Below are the outward shift of the neighbours and maximum shift of a host atom of 16 point defects in crystals that contain nitrogen, all calculated with PBEsol using VASP.

| crystal | crystal structure | defect | mean outward shift of neighbours (Å) | max. shift of a host atom (Å) |
|---|---|---|---|---|
| Si3Ge3N8 | R3 | Si-on-Ge antisite, cell of 28 atoms | −0.087 | 0.09 |
| Zr2Ti3N5 | C2/m | Ti-on-Zr antisite, cell of 30 atoms | −0.056 | 0.06 |
| Hf3TiN4 | Pm-3m | Ti-on-Hf antisite, cell of 32 atoms | −0.019 | 0.05 |
| InN | rock salt | N vacancy, cell of 31 atoms | 0.017 | 0.02 |
| BeSiN2 | I-42d | Be-on-Si antisite, cell of 32 atoms | 0.019 | 0.04 |
| AlInSbN | P3m1 | Al vacancy, cell of 35 atoms | 0.034 | 0.44 |
| GaAlN2 | Cm | Ga-on-Al antisite (site 1 of 3), cell of 24 atoms | 0.042 | 0.05 |
| Sc5Al3N8 | Cmm2 | Sc-on-Al antisite (site 1 of 2), cell of 32 atoms | 0.068 | 0.08 |
| TaNbN2 | P-3m1 | Ta vacancy, cell of 35 atoms | 0.084 | 0.15 |
| In2PN | R3m | In vacancy (next to 1 N), cell of 27 atoms | 0.102 | 1.48 |
| Y2Sc3N5 | R-3m | N vacancy (site 2 of 3), cell of 29 atoms | 0.104 | 0.13 |
| GaInAsN | P3m1 | Ga vacancy (site 1 of 3), cell of 35 atoms | 0.159 | 0.55 |
| Si3C3N8 | Pm | Si-on-C antisite (site 1 of 3), cell of 42 atoms | 0.189 | 0.21 |
| Al3InN4 | P3m1 | Al vacancy (site 2 of 3), cell of 31 atoms | 0.215 | 0.22 |
| Ga2PN | P3m1 | Ga vacancy (next to 4 N), cell of 31 atoms | 0.219 | 0.25 |
| AlGaB2N4 | Amm2 | N vacancy (next to 2 B), cell of 31 atoms | 0.245 | 0.28 |

Where the maximum shift of a host atom is larger, the outward shift of the neighbours is mostly larger too. The Al vacancy in AlInSbN does not follow this: its maximum shift of a host atom is larger than that of the N vacancy in Y2Sc3N5 (0.44 Å against 0.13 Å), yet its outward shift of the neighbours is smaller (0.034 Å against 0.104 Å).

Comparing the Si-on-Ge antisite in Si3Ge3N8 with the Be-on-Si antisite in BeSiN2 gives another exception, since for the Si-on-Ge antisite in Si3Ge3N8 a larger maximum shift of a host atom (0.09 Å against 0.04 Å) comes together with an outward shift of the neighbours that is smaller (−0.087 Å against 0.019 Å). The mean outward shift of the neighbours is 0.166 Å for the 4 crystals that contain gallium and 0.056 Å for all other crystals in the table.